For each of the 12 point defects in crystals that contain titanium below, the outward shift of the neighbours and defect formation energy were calculated with r2SCAN, using VASP 6.6.1.

```
crystal     crystal structure                                                       defect  mean outward shift of neighbours (Å)  defect formation energy (eV)
ZrHf2TiO8               I-42m                                 Hf vacancy, cell of 23 atoms                                  0.34                          16.6
Ti3NbO8                  Cmmm                    O vacancy (site 2 of 3), cell of 23 atoms                                  0.35                           6.1
TiTaNbC3                 I4mm                                 Ti vacancy, cell of 29 atoms                                  0.07                           5.8
BaSr2Ti3O9              P-3m1                    O vacancy (site 1 of 2), cell of 29 atoms                                  0.13                           5.8
TiMoN2                  P-3m1                                 Ti vacancy, cell of 35 atoms                                  0.10                           3.9
Ti5V3Si8                 Cmmm    Si vacancy (next to 4 Si, 6 Ti and 2 V), cell of 31 atoms                                 −0.01                           1.9
Ti5NbRu6               I4/mmm  Ti-on-Ru antisite (next to 2 Nb and 6 Ti), cell of 24 atoms                                  0.01                           1.3
HfTi2NbSi8                 Pm                   Si vacancy (site 7 of 8), cell of 23 atoms                                 −0.01                           1.0
HfTiC2                   R-3m                          Ti-on-Hf antisite, cell of 28 atoms                                 −0.04                           0.3
Ti8N5                   P-4m2                    N vacancy (site 3 of 4), cell of 25 atoms                                  0.02                           0.2
Ti6Al16Ir7              Fm-3m           Ti-on-Al antisite (13-fold site), cell of 29 atoms                                  0.01                          −0.2
TiAl3                    C2/m  Ti-on-Al antisite (next to 7 Al and 5 Ti), cell of 24 atoms                                  0.01                          −0.3
```

Crystals with a larger outward shift of the neighbours generally have a higher defect formation energy as well, though not without exception. The tendency does not hold for the N vacancy in Ti8N5 and the Si vacancy in Ti5V3Si8. Although the N vacancy in Ti8N5 has a larger outward shift of the neighbours (0.02 Å, against −0.01 Å for the Si vacancy in Ti5V3Si8), its defect formation energy of 0.2 eV is lower than the 1.9 eV of the Si vacancy in Ti5V3Si8. The same departure is seen for the Ti-on-Al antisite in TiAl3 relative to the Ti-on-Hf antisite in HfTiC2, where the Ti-on-Al antisite in TiAl3 has the larger outward shift of the neighbours (0.01 Å against −0.04 Å) and yet a defect formation energy that is lower (−0.3 eV versus 0.3 eV). Among the 3 crystals that contain oxygen, the defect formation energy averages 9.5 eV. Among the remaining crystals it averages 1.5 eV. The defect formation energy is highest for the Hf vacancy in ZrHf2TiO8, at 16.6 eV, and lowest for the Ti-on-Al antisite in TiAl3, at −0.3 eV.

The defects are neutral, and their energies are for atoms exchanged with the pure elements.